Computed formation energy, density and mean nearest-neighbour distance for a set of crystals that contain boron

For 9 crystals that contain boron, the formation energy, density and mean nearest-neighbour distance were calculated with rev-vdW-DF2 in VASP 6.6.1, and the table gathers the results. The mean atomic mass column is read off the formula, not computed in the runs.

```
crystal         mean atomic mass (u)  formation energy (eV/atom)  density (g/cm³)  mean nearest-neighbour distance (Å)
ScB7N8 (Imm2)                     15                      −0.780            2.506                                1.499
AlB2N3 (P-6m2)                    15                      −0.600            2.350                                1.600
AlBN2 (R3m)                       16                      −1.103            3.299                                1.647
B2SbN3 (Amm2)                     31                      −0.269            4.795                                1.558
AlB2As3 (Fmm2)                    46                       0.436            3.519                                2.021
AgBS2 (Pmc2_1)                    46                      −0.245            3.965                                2.010
InBSbN (Pmm2)                     65                       0.241            5.765                                1.859
InBSbP (R3m)                      70                      −0.034            5.759                                2.248
AlGaBSb3 (Cm)                     79                       0.271            5.331                                2.380
```

In most rows, mean nearest-neighbour distance and mean atomic mass move together: a larger mean nearest-neighbour distance usually comes with a higher mean atomic mass. The rule does not hold for every pair. AlB2As3 has a larger mean nearest-neighbour distance than InBSbN (2.021 Å against 1.859 Å), yet a lower mean atomic mass (46 u against 65 u). At the top stands AlGaBSb3, whose mean nearest-neighbour distance of 2.380 Å is the largest in the table. At the other end lies ScB7N8, at 1.499 Å.